Computed band gaps for a set of crystals that contain potassium

For 14 crystals that contain potassium we collect here the band gaps, obtained from calculations with HSE06@PBE in GPAW 26.7.0. These calculations start from structures previously relaxed with r2SCAN. It should be kept in mind that the mean atomic mass follows from the formula alone and is not a computed result.

| crystal | structure | band gap (eV) | mean atomic mass (u) |
|---|---|---|---|
| K2PdH4 | I4/mmm | 4.0 | 26.9 |
| KLiNb2O6 | R3m | 3.9 | 32.8 |
| K3NaTe2O8 | P-3m1 | 4.5 | 37.4 |
| K4ZnP2 | C222_1 | 1.8 | 40.5 |
| K2SnCl6 | P2_1/c | 4.2 | 45.5 |
| K2AgSbS4 | Fddd | 2.7 | 54.5 |
| K6Au2Si5Ge3 | Pm | 1.2 | 61.7 |
| K2GeBr6 | P4/mnc | 1.9 | 70.0 |
| K2SnBr6 | P4/mnc | 2.6 | 75.1 |
| KSb | P2_1/c | 1.1 | 80.4 |
| K2PbBr6 | P4/mnc | 1.5 | 85.0 |
| K2MgI4 | I4/mmm | 3.4 | 87.2 |
| KMgBi | P4/nmm | 1.0 | 90.8 |
| Rb3KSn2I12 | P1 | 1.4 | 114.2 |

The band gap is largest for K3NaTe2O8 (4.5 eV) and smallest for KMgBi (1.0 eV). Crystals with a larger band gap mostly show a lower mean atomic mass, even if a few do not follow this pattern. A counterexample is provided by K2MgI4 and K6Au2Si5Ge3. With a band gap of 3.4 eV, K2MgI4 lies above K6Au2Si5Ge3 at 1.2 eV, but its mean atomic mass, at 87.2 u, is higher than the 61.7 u found for K6Au2Si5Ge3. No simple group trend appears in K2GeBr6 1.9 eV, K2SnBr6 2.6 eV, K2PbBr6 1.5 eV: as one element moves down its group, the band gap does not change monotonically. These results say nothing about whether the crystals can all be made. Some of them exist only on paper.